8 films with (100) faces listed. Their minimum direct gap, ionisation energy and mean nearest-neighbour distance were calculated with PBE, run in VASP.

```
crystal         crystal structure    film  minimum direct gap (eV)  ionisation energy (eV)  mean nearest-neighbour distance (Å)
MgTiO3(100)                  C2/m  19.0 Å                     3.53                   7.566                               1.8708
SnCO4(100)                    I-4   7.3 Å                     2.52                   7.970                               1.5024
NaLaTi2O6(100)              I-42m   8.2 Å                     2.28                   6.205                               1.9975
ZrSO(100)                  P4/nmm   3.6 Å                     2.26                   6.415                               2.2638
KNaSe(100)                   Pnma   8.1 Å                     1.68                   3.479                               2.9790
ScTaO4(100)                  Cmmm  13.4 Å                     1.60                   6.734                               1.9325
AlIn2Sb3(100)               I-4m2   6.9 Å                     0.61                   4.653                               2.7895
Pd2TeSe3(100)                P2_1  12.1 Å                     0.61                   4.799                               2.4472
```

KNaSe(100) has the largest mean nearest-neighbour distance in the table, 2.9790 Å. SnCO4(100) has the smallest, 1.5024 Å. Crystals with a larger mean nearest-neighbour distance mostly have a lower ionisation energy. Not without exceptions. Not all pairs follow. For ZrSO(100), mean nearest-neighbour distance is 2.2638 Å and ionisation energy is 6.415 eV. For NaLaTi2O6(100), mean nearest-neighbour distance is 1.9975 Å and ionisation energy is 6.205 eV. So the larger mean nearest-neighbour distance comes with the higher ionisation energy here.